## Calculated values of volume per atom and density across crystals that contain arsenic

Using UPET 0.3.1 at the PET-MAD-S 1.6 level, we calculated the volume per atom and density of 16 crystals that contain arsenic. The results are tabulated below. Calculations of this kind do not show whether all of these crystals can be made, and some of them exist only on paper.

| crystal | volume per atom (Å³) | density (g/cm³) |
|---|---|---|
| MgSiAsP (R3m) | 22.59 | 2.91 |
| Al3Ga2AsP4 (R3m) | 20.89 | 3.33 |
| Al5As4P (Cm) | 22.43 | 3.45 |
| Al2AsN (Pmn2_1) | 15.42 | 3.85 |
| YZn3As2P (P-6m2) | 25.84 | 4.28 |
| Al2Ga4SbAs5 (Pm) | 23.90 | 4.80 |
| Al2In2SbAs3 (C2) | 27.02 | 4.84 |
| Ga5As3P2 (I-4m2) | 21.76 | 4.85 |
| AlGaIn2Sb2As2 (Pm) | 28.77 | 5.19 |
| In3B5As8 (Pm) | 19.73 | 5.25 |
| MgCd2AsP (P3m1) | 21.53 | 5.48 |
| Cu2GeAsP (P4mm) | 17.23 | 5.89 |
| Ga2In4Sb3As3 (Amm2) | 24.84 | 6.62 |
| Tl3AsS3 (R3m) | 27.81 | 6.69 |
| LuScAs2 (P4/mmm) | 21.64 | 7.09 |
| TaNb3As2N2 (Cm) | 14.04 | 9.43 |

At 9.43 g/cm³, the density of TaNb3As2N2 is the highest in the set. At the other end, MgSiAsP has a density of 2.91 g/cm³. The density does not appear to follow the volume per atom in any consistent way here. Density follows directly from two quantities: the mean atomic mass in u and the volume per atom in Å³. Their ratio, multiplied by 1.6605, is the density in g/cm³. The 7 crystals that contain phosphorus have a mean density of 4.31 g/cm³, compared with 5.97 g/cm³ for the rest.